### Table: volume per atom, formation energy and density for crystals that contain nickel

Here we have 9 crystals that contain nickel. For each one the table gives the volume per atom, formation energy and density. These are calculated values, from LDA runs in CP2K.

\begin{tabular}{lrrrr}
\hline
crystal & structure & volume per atom (Å³) & formation energy (eV/atom) & density (g/cm³) \\
\hline
FeCo2Ni & P4/mmm & 10.331 & 0.002 & 9.34 \\
AlNiCu2 & P2/m & 11.297 & -0.266 & 7.82 \\
Co2Ni2SiGe3 & Pm & 12.194 & -0.349 & 8.19 \\
Al3Ni2Ag & P2/m & 12.822 & -0.391 & 6.61 \\
Ni3Cu3Sb2 & Pmm2 & 12.941 & 0.000 & 9.79 \\
LaNiCu4 & Cmmm & 14.470 & -0.159 & 8.64 \\
Co3Ni3Sn4TeS3 & Cm & 15.712 & -0.283 & 7.94 \\
NiCu2Ag3Sb2 & R3m & 16.058 & 0.154 & 9.73 \\
Y2MgNiAg & Cmmm & 20.671 & -0.388 & 5.92 \\
\hline
\end{tabular}

A rough rule holds in this set. A higher density tends to come with a higher formation energy. Treat it as a tendency only. The trend does not hold for every pair. Compare Co2Ni2SiGe3 with AlNiCu2. The density of Co2Ni2SiGe3 is 8.19 g/cm³, that of AlNiCu2 is 7.82 g/cm³. But the formation energy of Co2Ni2SiGe3 is lower, at −0.349 eV/atom against −0.266 eV/atom.